### Calculated values of maximum gap near the Fermi level, change in volume per atom and distance to the site's neighbours for a set of niobium-doped crystals

We ran r2SCAN calculations in VASP 6.6.1 for 9 niobium-doped crystals, and the table shows the resulting maximum gap near the Fermi level, change in volume per atom and distance to the site's neighbours.

| crystal | crystal structure | defect | max. gap near the Fermi level (eV) | change in volume (%) | mean distance to neighbours (Å) |
|---|---|---|---|---|---|
| HfSiC2 | R3m | Nb-doped, +2.25% biaxial strain in the (0001) plane, cell of 28 atoms | 1.5 | -0.22 | 2.0723 |
| HfS2 | I-42d | Nb-doped, cell of 30 atoms | 2.0 | -1.88 | 2.3355 |
| BaSrTi2O6 | Amm2 | Nb-doped, cell of 40 atoms | 2.3 | 0.59 | 1.9872 |
| SrTiO3 | cubic perovskite | Nb-doped, cell of 40 atoms | 2.3 | 1.31 | 1.9712 |
| MgCdSn2O6 | R3 | Nb-doped, cell of 40 atoms | 2.5 | 0.50 | 2.0250 |
| BiVO4 | I4_1/amd | Nb-doped, cell of 36 atoms | 2.6 | 1.58 | 1.8403 |
| AlN | wurtzite | Nb-doped, cell of 48 atoms | 3.0 | 1.53 | 2.0994 |
| ScTaO4 | P2/c | Nb-doped, cell of 24 atoms | 4.2 | -0.08 | 2.0094 |
| LiPF6 | R-3 | Nb-doped, cell of 32 atoms | 5.5 | 7.43 | 1.8971 |

Looking at change in volume per atom and maximum gap near the Fermi level side by side, most crystals with a larger change in volume per atom also show a larger maximum gap near the Fermi level. An example that goes the other way: the change in volume per atom of Nb-doped SrTiO3 (1.31 %) is larger than that of Nb-doped ScTaO4 (-0.08 %), and still Nb-doped SrTiO3 has a smaller maximum gap near the Fermi level, 2.3 eV compared with 4.2 eV. The maximum gap near the Fermi level spans from 1.5 eV for Nb-doped HfSiC2 up to 5.5 eV for Nb-doped LiPF6.